## Band gaps of crystals that contain sulfur

Here we have 6 crystals that contain sulfur, and the table gives their band gaps as we calculate them with PBE in FLEUR MaX-R8.1. The structures we start from come out of an earlier relaxation with PBEsol, not with the method used here. Unlike the other columns, the mean atomic mass follows from the formula rather than from the calculations.

```json
[
  {"crystal": "Sn2TeS (P4/mmm)", "band gap (eV)": 0.0, "mean atomic mass (u)": 99.27},
  {"crystal": "Ba2SO (P4/mmm)", "band gap (eV)": 1.6, "mean atomic mass (u)": 80.68},
  {"crystal": "YbPbS2 (R-3m)", "band gap (eV)": 0.2, "mean atomic mass (u)": 111.09},
  {"crystal": "Pb2SeS (R-3m)", "band gap (eV)": 0.3, "mean atomic mass (u)": 131.36},
  {"crystal": "ZnCd2SeS2 (Imm2)", "band gap (eV)": 1.2, "mean atomic mass (u)": 72.22},
  {"crystal": "TaVS2 (R-3m)", "band gap (eV)": 0.0, "mean atomic mass (u)": 74.00}
]
```

Knowing the mean atomic mass of a crystal here tells us little about its band gap.